# Crystals that contain aluminium: minimum direct gap and volume per atom

Calculations with PBE+D3(BJ) in VASP give the minimum direct gap and volume per atom of the 16 crystals that contain aluminium shown in the table.

```
crystal	structure	minimum direct gap (eV)	volume per atom (Å³)
AlHO2	Pmn2_1	5.967	7.081
AlOF	Pmmn	5.587	10.138
AlN	wurtzite	4.239	10.401
LiAlBr4	Cmmm	2.395	24.531
AlBN2	R3	2.134	10.780
NbAlBr2N2	Pm	1.955	17.271
AlAs	wurtzite	1.792	22.773
Al2SeS	P2_1/m	1.685	23.100
AlInP2	R3m	1.627	22.748
AlCuBr4	C2/m	1.307	24.423
Al8Te2Se3S3	P3m1	1.141	24.629
Al2Se3	P-3m1	1.125	21.368
GaAlAs2	P-4m2	1.069	22.853
Al4SbAs2P	Amm2	0.687	23.603
AlGa2InTe4	P3m1	0.578	31.312
AlSb2AsP2	Cm	0.512	26.653
```

Minimum direct gap and volume per atom tend to move in opposite directions, a larger minimum direct gap mostly going with a smaller volume per atom. LiAlBr4 departs from this: its minimum direct gap is larger than that of Al2Se3 (2.395 eV against 1.125 eV), yet its volume per atom is larger (24.531 Å³ against 21.368 Å³). The largest minimum direct gap, 5.967 eV, belongs to AlHO2, the smallest, 0.512 eV, to AlSb2AsP2.